Computed Young's modulus, bulk modulus, volume per atom and formation energy across crystals that contain titanium

Calculated Young's modulus, bulk modulus, volume per atom and formation energy are given for 11 crystals that contain titanium, using SevenNet-0+D3(BJ) as implemented in SevenNet 0.13.0.

| crystal | Young's modulus (GPa) | bulk modulus (GPa) | volume per atom (Å³) | formation energy (eV/atom) |
|---|---|---|---|---|
| TiSiN2O (Cc) | 101.36 | 86.01 | 14.156 | −1.772 |
| BaSrHfTiO6 (Pmmm) | 248.05 | 170.81 | 13.367 | −3.362 |
| TiSiO4 (I4_1md) | 340.78 | 270.53 | 9.131 | −2.861 |
| Ba3HfTi2O9 (Cmm2) | 215.39 | 136.94 | 13.636 | −3.317 |
| Ti2Si2SN4O (Cm) | 143.24 | 96.16 | 12.941 | −1.496 |
| TiSiO4 (F-43m) | 67.02 | 118.75 | 20.748 | −2.897 |
| TiNiSi (half-Heusler) | 118.52 | 162.21 | 13.968 | −0.742 |
| TiNiGe (half-Heusler) | 96.16 | 161.32 | 14.761 | −0.693 |
| TiNiSn (half-Heusler) | 80.67 | 126.80 | 16.878 | −0.584 |
| Ba4Hf2TiPbO12 (I4/mmm) | 221.28 | 146.00 | 14.470 | −3.013 |
| ZrTi3S4O4 (Cm) | 38.78 | 29.91 | 18.637 | −2.151 |

The data show a tendency for volume per atom to be smaller where Young's modulus is higher. This does not hold for Ba4Hf2TiPbO12 and Ti2Si2SN4O: Ba4Hf2TiPbO12 has the higher Young's modulus (221.28 GPa against 143.24 GPa), but its volume per atom is larger (14.470 Å³ against 12.941 Å³).

We find the smallest volume per atom for TiSiO4 (I4_1md), 9.131 Å³, and the largest for TiSiO4 (F-43m), 20.748 Å³. Volume per atom increases monotonically along TiNiSi 13.968 Å³, TiNiGe 14.761 Å³, TiNiSn 16.878 Å³, where a single element moves down its group.